Each of the 18 crystals that contain niobium in this table comes with its density and volume per atom, as calculated with MACE-MPA-0 in MACE.

| crystal | structure | density (g/cm³) | volume per atom (Å³) |
|---|---|---|---|
| NbAlCo2 | P4/mmm | 7.57 | 13.03 |
| TiNb3Ru8 | P-4m2 | 10.13 | 15.50 |
| Nb3CN2 | Pmmm | 7.92 | 11.15 |
| NbInO4 | P-4m2 | 6.45 | 11.66 |
| HfTiNb2C4 | C2/m | 8.38 | 11.40 |
| TaNb2C3 | I4/mmm | 9.81 | 11.36 |
| La3Y3TaNbSe14 | P1 | 5.77 | 26.98 |
| ZrNb2Pb3O9 | P4mm | 8.00 | 14.44 |
| Nb4Zn3Al6Si3 | Pmm2 | 5.65 | 14.96 |
| NbW2Mo2 | Fmmm | 13.32 | 16.27 |
| NbAl | R-3m | 5.66 | 17.59 |
| ZrTi2NbO8 | I-4m2 | 4.58 | 12.33 |
| TaNbAg2O6 | R32 | 7.74 | 12.56 |
| Sc2TaNbO8 | I-4 | 6.02 | 11.30 |
| Ta2NbRu3 | P4/mmm | 12.99 | 16.15 |
| TaNb7C8 | Fmm2 | 8.18 | 11.76 |
| NbCrS4 | Cmmm | 3.93 | 19.25 |
| TaNbP2 | Pmm2 | 8.99 | 15.50 |

- There is no clear trend linking density and volume per atom among these crystals.
- The density of a crystal is its mean atomic mass divided by its volume per atom. For a mass in u and a volume in Å³, multiply by 1.6605 to express this in g/cm³.
- No crystal in the table exceeds the density of NbW2Mo2, at 13.32 g/cm³, and none falls below that of NbCrS4, at 3.93 g/cm³.